For 8 crystals that contain gallium we list here the minimum direct gap, mean nearest-neighbour distance and density, which were obtained from calculations with r2SCAN, carried out in VASP 6.6.1. Of the quantities in the table, only the mean atomic mass is not a calculated result, being given by the formula of each crystal.

```
crystal            minimum direct gap (eV)  mean nearest-neighbour distance (Å)  density (g/cm³)  mean atomic mass (u)
ScGa2InO6 (P-3m1)                    2.919                                 1.98            5.790                 39.52
Al3Ga4InSb8 (R3m)                    0.382                                 2.67            5.029                 90.55
GaIn3P4 (P-43m)                      1.225                                 2.45            4.603                 67.26
ZnAlGaO4 (Imma)                      3.946                                 1.93            5.414                 32.30
GaIn5N6 (P31m)                       0.300                                 2.07            6.782                 60.66
AlGa3In2P6 (P3m1)                    1.161                                 2.39            4.084                 54.30
GaN (R-3m)                           1.485                                 1.76            5.797                 41.87
ScGa2InN4 (P4mm)                     1.434                                 2.07            6.767                 44.41
```

The mean atomic mass broadly moves against the minimum direct gap, so that crystals whose minimum direct gap is larger tend to have a mean atomic mass that is lower. Compare Al3Ga4InSb8 and GaIn5N6. Although the minimum direct gap of Al3Ga4InSb8 is larger (0.382 eV against 0.300 eV), its mean atomic mass (90.55 u) is higher than the 60.66 u of GaIn5N6. Among these crystals the minimum direct gap is largest for ZnAlGaO4, at 3.946 eV, and smallest for GaIn5N6, at 0.300 eV.